# Table of band gap and volume per atom: crystals of space group P-3m1

We calculated the band gap and volume per atom of 9 crystals of space group P-3m1 with WC in GPAW and give the results in the table. Unlike the other columns, the mean atomic mass comes from the formula, not from the calculations.

```
crystal	mean atomic mass (u)	band gap (eV)	volume per atom (Å³)
CsAu3S2	131	1.8	28.70
BaMg2P2	50	1.1	24.64
Sn3Te2Se	115	0.0	29.34
Cd2SnS3	73	0.0	20.94
Mg3Bi2	98	0.0	27.61
SrCd2As2	92	0.2	25.04
Mg3Sb2	63	0.2	25.71
YGa2N3	45	1.1	11.09
SrMg2As2	57	1.3	24.66
```

The largest volume per atom in the set belongs to Sn3Te2Se at 29.34 Å³, the smallest to YGa2N3 at 11.09 Å³. As a tendency, the crystals with the higher mean atomic masses are also those with the larger volumes per atom, with some exceptions. Compare Cd2SnS3 and SrMg2As2: the mean atomic mass is 73 u for Cd2SnS3 and 57 u for SrMg2As2, while the volume per atom is 20.94 Å³ and 24.66 Å³. So here the higher mean atomic mass goes with the smaller volume per atom.